### Calculated density, minimum direct gap and volume per atom of crystals of space group P-3m1

The table lists the density, minimum direct gap and volume per atom of 13 crystals of space group P-3m1, calculated with PBE+D3(BJ) in the unnamed plane-wave code. The mean atomic mass is not a calculated result. It follows from the formula.

```
crystal   density (g/cm³)  minimum direct gap (eV)  volume per atom (Å³)  mean atomic mass (u)
Hf2SnSe6             7.06                     0.97                  24.8                105.50
MoTeSe               7.64                     1.28                  21.9                100.84
WMoSe4               8.33                     1.32                  19.8                 99.28
Lu2SeS2              5.43                     1.88                  30.2                 98.61
In2SeS               5.07                     0.55                  27.9                 85.17
Sn3Se4S2             5.54                     0.91                  24.5                 81.79
Pt2SnS6              6.75                     1.10                  19.2                 77.91
Zr3Se4S2             5.14                     0.89                  23.5                 72.63
ZrHf2S6              5.44                     1.44                  21.7                 71.17
Sn2SeS3              4.89                     1.23                  23.4                 68.76
Zr3HfS8              4.50                     0.83                  21.8                 59.05
NiO2                 4.96                     1.09                  10.1                 30.23
MgAl2H8              1.08                     4.93                  12.1                  7.85
```

A higher density generally goes with a higher mean atomic mass. Pt2SnS6 and Lu2SeS2 run against this tendency. Pt2SnS6 has the higher density, 6.75 g/cm³ against 5.43 g/cm³, but its mean atomic mass, 77.91 u, is lower than the 98.61 u of Lu2SeS2. Lu2SeS2 has heavier atoms than Pt2SnS6 and is nevertheless less dense. Its atoms take up more room, 30.2 Å³ per atom compared with 19.2 Å³, and since density is mean atomic mass over volume per atom, this is what makes Lu2SeS2 the less dense crystal. ZrHf2S6 and In2SeS deviate too: the higher density belongs to ZrHf2S6 (5.44 g/cm³, against 5.07 g/cm³ for In2SeS), but so does the lower mean atomic mass (71.17 u, against 85.17 u). Although the atoms of In2SeS are heavier on average than those of ZrHf2S6, the density of In2SeS is lower. This follows from the volume per atom, which is 27.9 Å³ for In2SeS and 21.7 Å³ for ZrHf2S6. Since density is mean atomic mass over volume per atom, the larger volume accounts for the difference. Of the crystals in the table, 8 contain selenium. Their mean density is 6.14 g/cm³, against 4.55 g/cm³ for the remaining ones.